This log entry collects the shear modulus, elastic constant C13, mean nearest-neighbour distance and bulk modulus of 6 crystals that contain arsenic, calculated at the r2SCAN+SOC level in the unnamed code.

```
crystal          shear modulus (GPa)  C13 (GPa)  mean nearest-neighbour distance (Å)  bulk modulus (GPa)
GaInBiAs (R3m)                  23.9       26.6                                 2.58                46.9
GaInSbAs (R3m)                  31.2       27.3                                 2.55                54.8
Ga7Sb3As4 (R3)                  41.2       28.6                                 2.50                63.1
In4SbAsP2 (R3m)                 28.0       32.1                                 2.61                57.1
Ga4SbAsP2 (R3m)                 45.6       32.6                                 2.41                71.3
Al4SbAsP2 (R3m)                 43.8       37.5                                 2.42                75.0
```

As a rule, though with exceptions, the bulk modulus is higher in crystals whose elastic constant C13 is higher. Not every pair follows the tendency. The elastic constant C13 of In4SbAsP2 is higher than that of Ga7Sb3As4 (32.1 GPa versus 28.6 GPa), while its bulk modulus of 57.1 GPa is lower than the 63.1 GPa of Ga7Sb3As4.